VASP calculations with SCAN gave the volume per atom and density of the 17 crystals that contain iridium in the table. Mean atomic masses come from the chemical formulas, not from the calculations.

```
crystal         structure  mean atomic mass (u)  volume per atom (Å³)  density (g/cm³)
Ir3RuO8              Cmmm                  67.1                10.536             10.6
Ti2PtIrSi4             Pm                  74.4                13.987              8.8
IrO2               rutile                  74.7                10.587             11.7
Al2Ir        antifluorite                  82.1                16.401              8.3
Ga6CoIr            Pmn2_1                  83.7                16.128              8.6
IrS2               rutile                  85.4                17.188              8.3
Co2Ir              I4/mmm                 103.4                11.677             14.7
AlIr            CsCl type                 109.6                12.988             14.0
LaIr2Si2           I4/mmm                 115.9                17.207             11.2
Ni2Cu3PtIr3          P31m                 120.0                12.530             15.9
LuIr2Si2           I4/mmm                 123.1                15.559             13.1
Ir3Si2              P-3m1                 126.6                13.646             15.4
IrRu               P4/mmm                 146.6                13.451             18.1
RhIr               P4/mmm                 147.6                13.534             18.1
VIr3           Cu3Au type                 156.9                13.284             19.6
LaIr3                R-3m                 178.9                17.895             16.6
GdIr3                R-3m                 183.5                17.010             17.9
```

On the whole, the density is higher for crystals whose mean atomic mass is higher. Not every pair fits. Although the mean atomic mass of IrS2 is higher than that of Ir3RuO8 (85.4 u, 67.1 u), its density, 8.3 g/cm³, is lower than the 10.6 g/cm³ of Ir3RuO8. IrS2 has the heavier atoms but is still the less dense of the two, because its atoms take up more room: 17.188 Å³ per atom against 10.536 Å³ for Ir3RuO8. The same deviation occurs for LaIr3 and IrRu. With 178.9 u against 146.6 u, LaIr3 has the higher mean atomic mass, yet its density of 16.6 g/cm³ is lower than the 18.1 g/cm³ of IrRu. More volume per atom makes LaIr3 less dense than IrRu even though its atoms are heavier. The volumes per atom are 17.895 Å³ and 13.451 Å³.